Below are the lattice parameter a, formation energy and net spin moment per atom of 7 crystals of space group P1 that contain fluorine. All values were calculated with PBE+U, using VASP 6.6.1.

```
crystal      a (Å)  formation energy (eV/atom)  net moment per atom (μB)
RbK2Co3F9     5.92                       −2.66                     0.400
Hf2MnCu2F14   5.46                       −3.23                     0.360
CsBe3FeF9     6.92                       −3.33                     0.286
Al2FeO4F      6.55                       −2.75                     0.208
VCrOF5        5.22                       −2.96                     0.167
Li6V2MnF18    4.69                       −3.07                     0.111
FeCo2F9       5.21                       −2.36                     0.000
```

The largest lattice parameter a belongs to CsBe3FeF9 (6.92 Å), the smallest lattice parameter a to Li6V2MnF18 (4.69 Å). A larger lattice parameter a generally goes with a larger net spin moment per atom. Compare CsBe3FeF9 with RbK2Co3F9: the lattice parameter a is 6.92 Å and 5.92 Å, so CsBe3FeF9 has the larger lattice parameter a. The net spin moment per atom of CsBe3FeF9 (0.286 μB) is nevertheless smaller than that of RbK2Co3F9 (0.400 μB). With lattice parameter a values of 5.22 Å and 5.21 Å, VCrOF5 and FeCo2F9 are nearly alike in this respect, yet their net spin moment per atom is 0.167 μB and 0.000 μB, respectively.